**Crystals of four elements compared by minimum direct gaps**

Below are minimum direct gaps of 10 crystals of four elements. None of the values is measured. They were computed in GPAW 26.7.0 with SCAN. These calculations start from structures relaxed with r2SCAN+rVV10. Mean atomic mass comes from the chemical formula, not from the calculations.

| crystal | structure | mean atomic mass (u) | minimum direct gap (eV) |
|---|---|---|---|
| ScNbPb2O6 | Pmm2 | 65 | 2.9 |
| LaNbPb2O6 | Pmm2 | 74 | 2.2 |
| NbPb2BiO6 | Pmm2 | 81 | 1.8 |
| GeSnTeSe | P-6m2 | 99 | 1.0 |
| ScGeBi3Se7 | P3m1 | 108 | 0.8 |
| Ge4Te2SeS | Pm | 82 | 0.8 |
| GeBi2Sb2S7 | P3m1 | 80 | 0.7 |
| WMo2Te4Se2 | P3m1 | 116 | 0.5 |
| GeBi2Sb2Te7 | P3m1 | 136 | 0.4 |
| GeBi2Sb2Se7 | P3m1 | 107 | 0.3 |

Sorting by minimum direct gap roughly reverses the order by mean atomic mass. The crystals with a larger minimum direct gap mostly show a lower mean atomic mass. Compare GeSnTeSe with GeBi2Sb2S7. The minimum direct gap of GeSnTeSe is larger, at 1.0 eV against 0.7 eV. The mean atomic mass of GeSnTeSe is higher, at 99 u against 80 u. This breaks the trend. The tendency also breaks for WMo2Te4Se2 and GeBi2Sb2Se7. WMo2Te4Se2 leads in minimum direct gap with 0.5 eV to 0.3 eV. Its mean atomic mass of 116 u is nonetheless higher than the 107 u found for GeBi2Sb2Se7. These calculations do not show whether all of these crystals can be made. Some exist only on paper.